Films with (100) faces that contain oxygen, with calculated ionisation energy and mean nearest-neighbour distance

Each row holds one of 16 films with (100) faces that contain oxygen. The columns give the ionisation energy and mean nearest-neighbour distance, calculated with PBEsol in the unnamed plane-wave code.

| crystal | crystal structure | film | ionisation energy (eV) | mean nearest-neighbour distance (Å) |
|---|---|---|---|---|
| SiO2(100) | P4_12_12 | 5.0 Å | 8.570 | 1.630 |
| LaTaSi2O8(100) | I-4m2 | 10.3 Å | 6.978 | 1.730 |
| GaCuO2(100) | Pna2_1 | 10.7 Å | 5.036 | 1.857 |
| Ag2GeO3(100) | Pmmn | 6.1 Å | 5.426 | 1.874 |
| ScTaO4(100) | Cmmm | 6.7 Å | 7.006 | 1.886 |
| GaInO3(100) | C2/m | 19.1 Å | 6.707 | 1.905 |
| KLaTi2O6(100) | I-42m | 5.5 Å | 5.126 | 1.967 |
| HfO2(100) | Pca2_1 | 7.8 Å | 7.206 | 1.992 |
| LaTaO4(100) | I-4m2 | 6.0 Å | 5.335 | 1.992 |
| Sr2ZrTiO6(100) | I4/m | 5.6 Å | 5.439 | 2.002 |
| Sr2GaSbO6(100) | I4/m | 8.3 Å | 6.019 | 2.019 |
| SrZnO2(100) | Pnma | 11.6 Å | 5.045 | 2.036 |
| BaY2NiO5(100) | Immm | 5.6 Å | 3.244 | 2.154 |
| Bi2SeO2(100) | I4/mmm | 7.7 Å | 4.899 | 2.307 |
| Sr3SiO(100) | Pnma | 14.1 Å | 1.837 | 2.616 |
| Sr2Ca2BiSbO(100) | I4mm | 9.5 Å | 2.704 | 2.706 |

Sr2Ca2BiSbO(100) has the largest mean nearest-neighbour distance, with 2.706 Å. SiO2(100) has the smallest, with 1.630 Å. The mean nearest-neighbour distance mostly falls as the ionisation energy rises. Crystals with a higher ionisation energy usually show a smaller mean nearest-neighbour distance. Against the trend, the mean nearest-neighbour distance of Sr2GaSbO6(100) is larger than that of GaCuO2(100), at 2.019 Å against 1.857 Å. This holds although the ionisation energy of Sr2GaSbO6(100) is higher, at 6.019 eV against 5.036 eV.